## Calculated mean nearest-neighbour distance and energy above the bulk of sheets that contain tellurium

Below are 10 sheets that contain tellurium with their mean nearest-neighbour distance and energy above the bulk, each calculated with r2SCAN+D3(BJ) using GPAW 26.7.0.

```
crystal              form  mean nearest-neighbour distance (Å)  energy above the bulk (J/m²)
HfPtTeSe3        2 layers                                2.572                         0.429
CrSiTe3          2 layers                                2.519                         0.329
TaPtTe2Se2   single layer                                2.585                         0.415
Sc2Te2S          2 layers                                2.706                         0.340
GeTeSe       single layer                                2.644                         0.338
InTe             3 layers                                2.807                         0.238
GaTlTeSe         3 layers                                2.651                         0.395
InSbTe2Se    single layer                                2.917                         0.329
Ga2TeSe          4 layers                                2.496                         0.270
HfPt3Te4Se4  single layer                                2.596                         0.422
```

Knowing the energy above the bulk of a crystal here says little about its mean nearest-neighbour distance. The table places InSbTe2Se at the top in mean nearest-neighbour distance with 2.917 Å and Ga2TeSe at the bottom with 2.496 Å.